# Shear modulus, minimum optical phonon frequency and volume per atom for a set of crystals that contain aluminium

For each of 17 crystals that contain aluminium, the table gives shear modulus, minimum optical phonon frequency and volume per atom. Values are results of SevenNet-0 calculations carried out with SevenNet.

```
crystal,shear modulus (GPa),min. optical phonon at Γ (cm⁻¹),volume per atom (Å³)
ScAlIn2N4 (Cmmm),79.4,-160.8,11.69
AlRhMo (Pmmm),26.7,-99.5,17.57
ZrAlMo4N6 (P-3m1),99.2,-73.1,10.35
AlGaCu2Se4 (P-3m1),17.6,20.2,23.10
AlGa2InSb4 (R3m),14.3,31.0,31.71
Al2Ga3Sb2As3 (I-4m2),20.2,45.0,26.07
AlGaCu2O4 (P2/m),57.5,54.8,10.79
AlIn5P6 (Pm),28.7,57.4,25.42
Sc3Al2InN6 (P3m1),53.6,63.3,13.50
AlFeBi2O6 (R3),52.4,75.8,11.97
MnAl4Cu (I422),21.1,82.0,15.17
Al6Co2Ni (P-3m1),43.1,100.7,14.93
AlInO3 (R3),74.6,103.8,11.20
Al5Co2Rh3 (C2/m),42.5,110.9,12.92
TiAlCoRu (F-43m),60.8,114.7,13.42
Al3CoCu (P3m1),40.7,121.0,14.16
ZrMnAlCo (F-43m),29.4,129.0,14.33
```

In this table the volume per atom is largest for AlGa2InSb4 and smallest for ZrAlMo4N6, with values of 31.71 Å³ and 10.35 Å³. A higher shear modulus mostly goes with a smaller volume per atom in this set. ScAlIn2N4 and AlGaCu2O4 do not follow this tendency. ScAlIn2N4 has the higher shear modulus (79.4 GPa against 57.5 GPa), but its volume per atom (11.69 Å³) is larger than that of AlGaCu2O4 (10.79 Å³). The same inconsistency appears for AlIn5P6 relative to MnAl4Cu. AlIn5P6 has the higher shear modulus (28.7 GPa vs. 21.1 GPa), whereas its volume per atom is larger (25.42 Å³ vs. 15.17 Å³). Splitting the table by whether the crystals contain gallium gives mean volumes per atom of 22.92 Å³ for those 4 crystals and 14.36 Å³ for the others.

Phonon frequencies are tabulated with imaginary values given a negative sign. Where a negative frequency appears, the structure is not stable in the form considered.